## Table of surface energy, band gap and density of states near the Fermi level for films that contain indium

For 6 films that contain indium, the table reports the surface energy, band gap and density of states near the Fermi level as calculated with LDA in Quantum ESPRESSO.

| crystal | crystal structure | film | surface energy (J/m²) | band gap (eV) | DOS within 0.2 eV of the Fermi level (states/eV per atom) |
|---|---|---|---|---|---|
| InPd3(111) | Cu3Au type | 9.1 Å | 1.51 | 0.00 | 0.789 |
| InNi4Sb(11-20) | P-6m2 | 8.4 Å | 1.39 | 0.00 | 0.700 |
| InNiCu(11-20) | P3m1 | 4.2 Å | 1.36 | 0.00 | 0.692 |
| InPt2As(100) | Pmn2_1 | 7.4 Å | 1.30 | 0.00 | 0.378 |
| InPd2As(100) | Pmn2_1 | 5.3 Å | 1.29 | 0.00 | 0.433 |
| LiInO(110) | P4/mmm | 8.3 Å | 0.62 | 0.00 | 0.151 |

InPd3(111) shows the highest surface energy in the table, at 1.51 J/m², while LiInO(110) shows the lowest surface energy, at 0.62 J/m². As a rule, the surface energy is higher where the density of states near the Fermi level is higher, with some exceptions. One exception involves InPd2As(100) and InPt2As(100). The density of states near the Fermi level of InPd2As(100) (0.433 states/eV per atom) exceeds that of InPt2As(100) (0.378 states/eV per atom), while its surface energy (1.29 J/m²) is lower than that of InPt2As(100) (1.30 J/m²).